CP2K was used with PBE+D3 to calculate densities. The calculations cover 8 crystals of space group P3m1 that contain phosphorus. The table below gives the results. The mean atomic mass is fixed by the composition. The calculations play no part in it.

| crystal | density (g/cm³) | mean atomic mass (u) |
|---|---|---|
| Ga2BP3 | 3.836 | 40.5 |
| AlInBiP | 5.497 | 95.4 |
| Al3SbAsP | 3.513 | 51.4 |
| AlInAsP | 4.194 | 61.9 |
| Ga2AsP | 4.629 | 61.3 |
| In6AsP5 | 4.774 | 76.6 |
| GaInP2 | 4.391 | 61.6 |
| AlInSbP | 4.432 | 73.6 |

Crystals with a higher mean atomic mass mostly have a higher density as well. The tendency does not hold for every pair. For AlInAsP, the mean atomic mass is higher than for Ga2AsP (61.9 u and 61.3 u), but the density is lower (4.194 g/cm³ and 4.629 g/cm³). More room per atom explains why AlInAsP is less dense than Ga2AsP. The volume per atom is 24.5 Å³ for AlInAsP and 22.0 Å³ for Ga2AsP. This outweighs the heavier atoms of AlInAsP. The highest density in the table is that of AlInBiP, 5.497 g/cm³. The lowest is that of Al3SbAsP, 3.513 g/cm³. The 5 crystals that contain indium have a mean density of 4.658 g/cm³. The other crystals have a mean density of 3.993 g/cm³.